Point defects in crystals that contain tin, calculated substitution energy and distance to the site's neighbours

The following values of substitution energy and distance to the site's neighbours were calculated for 18 point defects in crystals that contain tin with SevenNet-0+D3(BJ), using SevenNet 0.13.0.

```
crystal     crystal structure                                                                defect  substitution energy (eV)  mean distance to neighbours (Å)
SnO2                     Cmmm   Ti-doped, −2.4% biaxial strain in the (110) plane, cell of 24 atoms                     -3.84                           1.9790
SiGe4Sn                  P3m1                                             N-doped, cell of 36 atoms                      1.13                           2.0571
Ca2SnO4                  Pbam                                             C-doped, cell of 56 atoms                      8.07                           2.0674
HfSnSe2S2                P3m1                                             N-doped, cell of 24 atoms                      1.21                           2.0848
HfSn3O8                  C2/m                                             N-doped, cell of 24 atoms                      4.47                           2.1251
Sn3N4                    P31c                                            Ce-doped, cell of 28 atoms                     -3.00                           2.1944
SiSn              zinc blende                                            Ga-doped, cell of 32 atoms                     -0.20                           2.4339
Cu2ZnSnSe4              I-42m                                            Ga-doped, cell of 40 atoms                     -0.47                           2.4419
ZnSnP2                  I-42d                                            Ag-doped, cell of 32 atoms                      2.50                           2.4607
Sn2SeS3                  P3m1    Ga-doped, +1% biaxial strain in the (0001) plane, cell of 24 atoms                      0.28                           2.5262
SnS2                CdI2 type                                            Hf-doped, cell of 27 atoms                     -3.50                           2.5497
Zn2HgSn3P6              P-4m2                                            In-doped, cell of 24 atoms                      0.31                           2.5519
MoSnS4                  P-6m2                                            Se-doped, cell of 24 atoms                      0.26                           2.5616
Si2Ge2SnC                P3m1                                            Sb-doped, cell of 24 atoms                      0.51                           2.6048
ZrSnSe4                 P-3m1                                            Ga-doped, cell of 24 atoms                      0.01                           2.6147
TiSnSe4                  P3m1                                            Sb-doped, cell of 24 atoms                      0.57                           2.7127
ZrSnS4                   P2/m                                            As-doped, cell of 24 atoms                      1.76                           2.7280
TiSnSeS3                 P3m1  Sb-doped, +1.6% biaxial strain in the (0001) plane, cell of 24 atoms                      1.25                           2.7567
```

At 8.07 eV, the substitution energy of C-doped Ca2SnO4 is the highest in the set. That of Ti-doped SnO2, -3.84 eV, is the lowest. The distance to the site's neighbours varies without clear dependence on the substitution energy in this table. The mean substitution energy is 2.90 eV among the 3 crystals that contain oxygen and 0.17 eV among the others.